For 20 crystals that contain oxygen, effective electron mass and band gap were computed at the MS2 level using VASP 6.6.1 and are summarized in the table. Structural relaxation was performed with PBE before the property calculations.

| crystal | electron mass (mₑ) | band gap (eV) |
|---|---|---|
| TaNbO5 (Pmn2_1) | 0.597 | 2.4 |
| LuTaPb2O6 (R3) | 1.008 | 1.8 |
| ZrGeO4 (Pmn2_1) | 0.370 | 2.1 |
| PbZrO3 (I4/m) | 0.408 | 2.4 |
| NaLaSO (P4/nmm) | 0.525 | 3.6 |
| Ba2Sb2O5 (P2_1/c) | 0.560 | 1.9 |
| Li2TaNbO6 (R-3) | 0.615 | 2.9 |
| SiO2 (Fd-3m) | 0.584 | 5.8 |
| PbTiO3 (I4/m) | 1.266 | 2.6 |
| SiGeO4 (Pmn2_1) | 0.343 | 2.9 |
| Ta2NbVO10 (Amm2) | 1.216 | 2.0 |
| YAlO3 (I4/mcm) | 0.639 | 4.0 |
| Lu4Al3GaO12 (R3) | 0.391 | 4.1 |
| BaTiO3 (P4mm) | 0.681 | 2.1 |
| Ge2CSO (Cc) | 0.355 | 1.8 |
| SnPbO3 (cubic perovskite) | 0.248 | 1.6 |
| GeSnO4 (Pmn2_1) | 0.178 | 1.0 |
| TiSiSn2O8 (Immm) | 1.097 | 2.1 |
| TaSbO4 (Cmmm) | 0.443 | 0.9 |
| LaAlO3 (I4/mcm) | 0.542 | 3.7 |

- Among the listed crystals, effective electron mass is largest for PbTiO3 (1.266 mₑ) and smallest for GeSnO4 (0.178 mₑ).
- Band gap and effective electron mass show no systematic correlation here.
- Mean effective electron mass: 1.015 mₑ for the 3 crystals that contain titanium, 0.531 mₑ for the rest.